**Films that contain germanium, density of states near the Fermi level and work function**

This table holds the calculated density of states near the Fermi level and work function of 9 films that contain germanium. The calculations were done in the unnamed code at the PBE level.

| crystal | crystal structure | film | DOS within 0.2 eV of the Fermi level (states/eV per atom) | work function (eV) |
|---|---|---|---|---|
| TiVSi2Ge2(110) | F222 | 8.4 Å | 0.787 | 4.101 |
| CaSiGe(11-20) | R3m | 5.9 Å | 0.757 | 3.571 |
| Ta3SiGe5(001) | C2 | 6.8 Å | 0.679 | 4.327 |
| VSiGe(110) | F222 | 4.1 Å | 0.647 | 4.150 |
| TaNi4Si2Ge(010) | – | 12 Å, Ta at the surface | 0.609 | 4.412 |
| W2Si3Ge(010) | – | 12 Å, Ge at the surface | 0.564 | 4.341 |
| TiCo3Ir3Si3Ge2(100) | – | 14 Å, Ti at the surface | 0.494 | 3.913 |
| Ta2Pt6Si3Ge(100) | – | 8 Å, Ta at the surface | 0.441 | 4.702 |
| NiPtGe2(010) | – | 11 Å, Ge at the surface | 0.376 | 4.645 |

Looking at the density of states near the Fermi level column, the values range from 0.376 states/eV per atom for NiPtGe2(010) up to 0.787 states/eV per atom for TiVSi2Ge2(110). On the whole, a larger work function tends to come with a lower density of states near the Fermi level. This does not hold for Ta3SiGe5(001) and TiCo3Ir3Si3Ge2(100). The work function of Ta3SiGe5(001) is larger (4.327 eV against 3.913 eV), but its density of states near the Fermi level of 0.679 states/eV per atom is higher than the 0.494 states/eV per atom of TiCo3Ir3Si3Ge2(100).